What follows is a table of 10 crystals that contain lithium. The band gap, mean nearest-neighbour distance and density given for each were calculated in VASP 6.6.1 with PBE.

```
crystal	structure	band gap (eV)	mean nearest-neighbour distance (Å)	density (g/cm³)
Li3AgF4	Im-3m	1.83	2.4117	3.93
LiCu3Ru2S6	C2/m	0.00	2.2232	4.25
Na3LiI4	R-3m	3.67	3.1835	3.68
Li3Cu5	P3m1	0.00	2.5917	5.44
Na2LiSbI6	P4/m	0.23	3.0885	3.89
Li2InPb	Heusler	0.00	3.0202	6.58
Li3LaCS	P3m1	1.62	2.3765	3.78
Li2NbBiO6	R32	1.26	1.9762	5.90
Cs4LiAgBi2	C2/m	0.62	3.4037	4.78
LiF	CsCl type	7.56	2.2119	2.59
```

A larger band gap mostly goes together with a lower density in this table, although some crystals depart from this. Compare Li2NbBiO6 with LiCu3Ru2S6. The band gap is 1.26 eV for Li2NbBiO6 and 0.00 eV for LiCu3Ru2S6, so that of Li2NbBiO6 is larger. Even so, the density of Li2NbBiO6, 5.90 g/cm³, is higher than that of LiCu3Ru2S6, 4.25 g/cm³. Of all the crystals in the table, Li2InPb has the highest density, 6.58 g/cm³, and LiF the lowest, 2.59 g/cm³.